We calculated the surface energy and mean nearest-neighbour distance of 8 films with (010) faces with PET-OMat-S, running UPET, and the values are set out in the table below.

| crystal | crystal structure | film | surface energy (J/m²) | mean nearest-neighbour distance (Å) |
|---|---|---|---|---|
| Sc5InN6(010) | C2/m | 4.8 Å | 2.913 | 2.2092 |
| UReB4(010) | Cmmm | 9.3 Å | 2.492 | 1.9970 |
| Zr2SiC(010) | Pmc2_1 | 5.0 Å | 1.891 | 2.3324 |
| TiAl2CoPt2(010) | Amm2 | 7.8 Å | 1.730 | 2.4692 |
| B3SbAs2(010) | Imm2 | 5.2 Å | 1.465 | 2.1088 |
| ZrGe2(010) | Cmcm | 7.4 Å | 1.153 | 2.7609 |
| Al2Ga2AsP3(010) | Cm | 5.9 Å | 0.807 | 2.3719 |
| Ga3Sb2P(010) | Imm2 | 18.7 Å | 0.434 | 2.4906 |

The values of the mean nearest-neighbour distance spanned the range between UReB4(010), with 1.9970 Å, and ZrGe2(010), with 2.7609 Å. In most cases, a crystal with a higher surface energy than another had a smaller mean nearest-neighbour distance. One exception was Zr2SiC(010): its surface energy was higher than that of B3SbAs2(010) (1.891 J/m² against 1.465 J/m²), yet its mean nearest-neighbour distance, 2.3324 Å, was larger than the 2.1088 Å of B3SbAs2(010).